Results for films that contain oxygen: ionisation energy, band gap and surface energy

Calculations with PBE in VASP were carried out for 12 films that contain oxygen, and the resulting ionisation energy, band gap and surface energy are collected below.

<table>
<tr><th>crystal</th><th>crystal structure</th><th>film</th><th>ionisation energy (eV)</th><th>band gap (eV)</th><th>surface energy (J/m²)</th></tr>
<tr><td>TaGaO4(010)</td><td>Pmc2_1</td><td>10.0 Å</td><td>7.563</td><td>2.888</td><td>0.31</td></tr>
<tr><td>HgWTeO6(100)</td><td>P-42_1m</td><td>10.6 Å</td><td>7.515</td><td>2.387</td><td>0.31</td></tr>
<tr><td>TaVO5(100)</td><td>Pmn2_1</td><td>3.8 Å</td><td>6.951</td><td>2.198</td><td>0.45</td></tr>
<tr><td>Ga2O3(110)</td><td>C2/m</td><td>9.0 Å</td><td>6.847</td><td>1.815</td><td>1.29</td></tr>
<tr><td>ScTaO4(010)</td><td>C2/c</td><td>5.4 Å</td><td>6.403</td><td>3.646</td><td>0.95</td></tr>
<tr><td>Sr2HfTiO6(100)</td><td>I4/m</td><td>8.5 Å</td><td>6.016</td><td>2.880</td><td>1.05</td></tr>
<tr><td>ZrHfO4(010)</td><td>Pmmn</td><td>7.2 Å</td><td>5.947</td><td>3.570</td><td>0.91</td></tr>
<tr><td>ZnO(110)</td><td>zinc blende</td><td>8.2 Å</td><td>5.935</td><td>1.234</td><td>0.89</td></tr>
<tr><td>MgCd2O3(11-20)</td><td>P3m1</td><td>5.2 Å</td><td>5.424</td><td>1.175</td><td>0.80</td></tr>
<tr><td>MgO(110)</td><td>rock salt</td><td>16.5 Å</td><td>4.656</td><td>2.099</td><td>2.17</td></tr>
<tr><td>YCrO3(100)</td><td>Pnma</td><td>5.6 Å</td><td>3.956</td><td>0.599</td><td>1.36</td></tr>
<tr><td>Ba2MnO3(001)</td><td>C2/c</td><td>19.0 Å</td><td>2.160</td><td>0.583</td><td>0.62</td></tr>
</table>

Of the crystals listed, ScTaO4(010) has the largest band gap, at 3.646 eV, and Ba2MnO3(001) the smallest, at 0.583 eV. A higher ionisation energy mostly goes with a larger band gap.

An exception is seen for TaVO5(100) and ZrHfO4(010): TaVO5(100) has the higher ionisation energy of the two (6.951 eV against 5.947 eV), yet its band gap is smaller (2.198 eV against 3.570 eV). ZrHfO4(010) and ZnO(110) have nearly the same ionisation energy (5.947 eV and 5.935 eV) but clearly different values of the band gap (3.570 eV and 1.234 eV).